Below are the band gap and effective electron mass for 12 crystals that contain zinc. All values are my own calculations, done with PBEsol+D3 in GPAW. The geometries come from an earlier relaxation with PBEsol.

| crystal | band gap (eV) | electron mass (mₑ) |
|---|---|---|
| Ba2ZnN2 (I4/mmm) | 0.4 | 0.846 |
| Mg3ZnS2O2 (Cmmm) | 2.2 | 0.353 |
| ZnSiO3 (R32) | 3.2 | 0.318 |
| Mg2ZnO3 (P-3m1) | 3.1 | 0.307 |
| Mg3ZnS4 (Cmmm) | 1.2 | 0.273 |
| MgZn2O3 (P3m1) | 1.2 | 0.204 |
| MgZn2S3 (P3m1) | 2.2 | 0.185 |
| CdZnS2 (P3m1) | 1.3 | 0.143 |
| MgZn2Se3 (P3m1) | 1.5 | 0.114 |
| Mg3Zn2CdTe6 (P31m) | 1.3 | 0.109 |
| Zn2CdHgS4 (Pm) | 0.8 | 0.104 |
| MgZn2Te3 (P3m1) | 1.3 | 0.101 |

The band gap ranges from 0.4 eV for Ba2ZnN2 to 3.2 eV for ZnSiO3. Set side by side, the effective electron masses and band gaps of these crystals show no clear pattern.

With PBEsol+D3, calculated band gaps tend to come out smaller than measured band gaps.